Change in volume per atom and density of states near the Fermi level of lead-doped crystals

Below are change in volume per atom and density of states near the Fermi level for 14 lead-doped crystals. All numbers come from PBE calculations run in the unnamed plane-wave code.

```
crystal      crystal structure                                                               defect  change in volume (%)  DOS within 0.4 eV of the Fermi level (states/eV per atom)
MnFeNiPt                  Pmm2                                           Pb-doped, cell of 32 atoms                   1.8                                                      0.978
ZrCo6Ge6                P6/mmm                                           Pb-doped, cell of 39 atoms                   2.2                                                      0.774
Al3In                     R-3m  Pb-doped, −1.5% biaxial strain in the (111) plane, cell of 36 atoms                   0.8                                                      0.438
Nb6AlSiC4                P-6m2                                           Pb-doped, cell of 48 atoms                   1.1                                                      0.425
Ti6CN5                    Cmmm                                           Pb-doped, cell of 24 atoms                   6.7                                                      0.415
TaNbC2                   P-6m2                                           Pb-doped, cell of 36 atoms                   2.4                                                      0.407
In3Ag5                   P-3m1                                           Pb-doped, cell of 32 atoms                   1.7                                                      0.358
TiTaO4                  I4_1md                                           Pb-doped, cell of 36 atoms                   4.3                                                      0.314
Al5Mo                     R-3c                                           Pb-doped, cell of 36 atoms                   2.3                                                      0.296
Cu3HgC                    R-3m                                           Pb-doped, cell of 35 atoms                   1.4                                                      0.286
TiAlO3                     R-3                                           Pb-doped, cell of 40 atoms                   3.5                                                      0.260
GaInSbP                   P3m1   Pb-doped, +2% biaxial strain in the (0001) plane, cell of 36 atoms                   0.4                                                      0.201
Al2CuIr                   Cmme                                           Pb-doped, cell of 32 atoms                   3.0                                                      0.150
Ga2In2Sb3As                R3m                                           Pb-doped, cell of 32 atoms                   1.3                                                      0.124
```

Within this set, the change in volume per atom cannot be read off from the density of states near the Fermi level. Pb-doped Ti6CN5 and Pb-doped TaNbC2 have nearly the same density of states near the Fermi level (0.415 states/eV per atom and 0.407 states/eV per atom) but clearly different changes in volume per atom: 6.7 % and 2.4 %. At 0.978 states/eV per atom, the density of states near the Fermi level of Pb-doped MnFeNiPt is the highest in the set, while Pb-doped Ga2In2Sb3As sits at the bottom with 0.124 states/eV per atom.